### Calculated density of states near the Fermi level, surface energy and work function of films with (11-20) faces

Here we compare 12 films with (11-20) faces by their density of states near the Fermi level, surface energy and work function. The values are not measured but calculated, with PBE in ABINIT 10.8.3.

```
crystal          crystal structure    film  DOS within 0.2 eV of the Fermi level (states/eV per atom)  surface energy (J/m²)  work function (eV)
B4AsPN2(11-20)                 R3m   4.5 Å                                                      0.155                    0.4                5.28
ScAl2P3(11-20)               P-6m2   7.3 Å                                                      0.268                    0.9                4.79
CaAl2Si2(11-20)              P-3m1   6.2 Å                                                      0.268                    0.9                4.17
ZrNbC2(11-20)                 R-3m   8.1 Å                                                      0.298                    3.1                3.49
Bi(11-20)                     R-3m   4.6 Å                                                      0.342                    0.2                4.03
TaP(11-20)                 WC type  11.6 Å                                                      0.463                    2.5                4.17
WMoN2(11-20)                  P3m1   7.4 Å                                                      0.476                    1.3                4.18
In(11-20)                     R-3m   9.0 Å                                                      0.482                    0.4                3.62
MoN(11-20)                 WC type   8.6 Å                                                      0.626                    1.9                4.33
MoP(11-20)                 WC type   9.7 Å                                                      0.900                    2.4                4.57
TaNbP2(11-20)                P-6m2   5.0 Å                                                      0.964                    2.3                4.40
Pt(11-20)                      hcp   8.3 Å                                                      2.155                    1.8                5.29
```

Of all the crystals listed, Pt(11-20) has the largest work function (5.29 eV) and ZrNbC2(11-20) the smallest (3.49 eV). In this table, work function and density of states near the Fermi level show no clear relation to each other.

Compare B4AsPN2(11-20) and Pt(11-20). Their work function is almost equal, at 5.28 eV and 5.29 eV, whereas the density of states near the Fermi level is 0.155 states/eV per atom for the one and 2.155 states/eV per atom for the other. Among the crystals listed, 5 contain phosphorus. Their work function averages 4.64 eV, compared with 4.16 eV for the others.